Data for point defects in crystals that contain oxygen: distance to the site's neighbours and change in volume per atom

The following table contains calculated values of the distance to the site's neighbours and change in volume per atom for 9 point defects in crystals that contain oxygen. The calculations were carried out in MACE 0.3.16 with MACE-MPA-0.

```json
[
  {"crystal": "Ba2ZrHfO6", "crystal structure": "P4/mmm", "defect": "V-doped, cell of 40 atoms", "mean distance to neighbours (Å)": 2.0230, "change in volume (%)": -1.5},
  {"crystal": "Ta2O5", "crystal structure": "C2/c", "defect": "12.5% Ir", "mean distance to neighbours (Å)": 1.9866, "change in volume (%)": -0.6},
  {"crystal": "MgZn5O6", "crystal structure": "P31m", "defect": "Al-doped, cell of 36 atoms", "mean distance to neighbours (Å)": 1.8091, "change in volume (%)": -0.4},
  {"crystal": "TiSi2GeO8", "crystal structure": "Immm", "defect": "N-doped, cell of 36 atoms", "mean distance to neighbours (Å)": 1.8283, "change in volume (%)": 0.5},
  {"crystal": "MgZn2O3", "crystal structure": "P3m1", "defect": "8.33% N", "mean distance to neighbours (Å)": 1.9921, "change in volume (%)": 0.8},
  {"crystal": "Mg2Zn3O5", "crystal structure": "R3m", "defect": "11.1% Mn", "mean distance to neighbours (Å)": 2.0759, "change in volume (%)": 0.9},
  {"crystal": "AlGaO3", "crystal structure": "R3c", "defect": "8.33% F", "mean distance to neighbours (Å)": 2.1628, "change in volume (%)": 2.6},
  {"crystal": "NaScO2", "crystal structure": "R-3m", "defect": "Pb-doped, +4.5% biaxial strain in the (0001) plane, cell of 28 atoms", "mean distance to neighbours (Å)": 2.6021, "change in volume (%)": 2.8},
  {"crystal": "AlGaCu2O4", "crystal structure": "C2/m", "defect": "Sn-doped, +2.4% biaxial strain in the (10-10) plane, cell of 32 atoms", "mean distance to neighbours (Å)": 2.0900, "change in volume (%)": 2.9}
]
```

The change in volume per atom ranges from −1.5 % for V-doped Ba2ZrHfO6 to 2.9 % for Sn-doped AlGaCu2O4. For most entries, a larger distance to the site's neighbours is accompanied by a larger change in volume per atom. An exception is found in V-doped Ba2ZrHfO6 and N-doped TiSi2GeO8: V-doped Ba2ZrHfO6 has the larger distance to the site's neighbours of the two (2.0230 Å against 1.8283 Å), yet its change in volume per atom is smaller than that of N-doped TiSi2GeO8 (−1.5 % against 0.5 %).